The maximum atomic spin moment, change in volume per atom and density of states near the Fermi level listed here for 12 point defects in crystals that contain silicon are calculated values (PBEsol, VASP 6.6.1).

| crystal | crystal structure | defect | max. spin moment of an atom (μB) | change in volume (%) | DOS within 0.4 eV of the Fermi level (states/eV per atom) |
|---|---|---|---|---|---|
| CoRuSi | P-62m | Al-doped, cell of 27 atoms | 1.3 | 0.59 | 1.1 |
| Co5Ru2Si2Ge2 | P3m1 | 6.67% Al | 1.3 | 1.04 | 0.9 |
| NbMnSi | P-62m | 16.7% Ga | 0.6 | 0.88 | 0.8 |
| Mn2CdSi | P4/mmm | 25% In | 2.4 | 5.22 | 0.7 |
| ZrCoNiSi2 | I-4m2 | Sc-doped, cell of 25 atoms | 0.4 | 0.12 | 0.7 |
| Co3NiSi4 | P4/mmm | 16.7% Fe | 1.0 | 0.16 | 0.6 |
| Co3RuSi4 | R3 | 25% Al | 0.4 | 2.16 | 0.6 |
| ScMnSi | P-62m | 16.7% As | 2.1 | 0.24 | 0.6 |
| MoSiC2 | P-4m2 | 12.5% Cr | 1.8 | -0.98 | 0.6 |
| HfCoNiSi2 | I-4m2 | 20% Au | 0.3 | 2.83 | 0.6 |
| VSi3C4 | P3m1 | P-doped, cell of 32 atoms | 0.7 | 3.59 | 0.3 |
| WSiGe | Amm2 | 25% Mn | 0.9 | -2.26 | 0.3 |

The table shows no clear relation between density of states near the Fermi level and maximum atomic spin moment.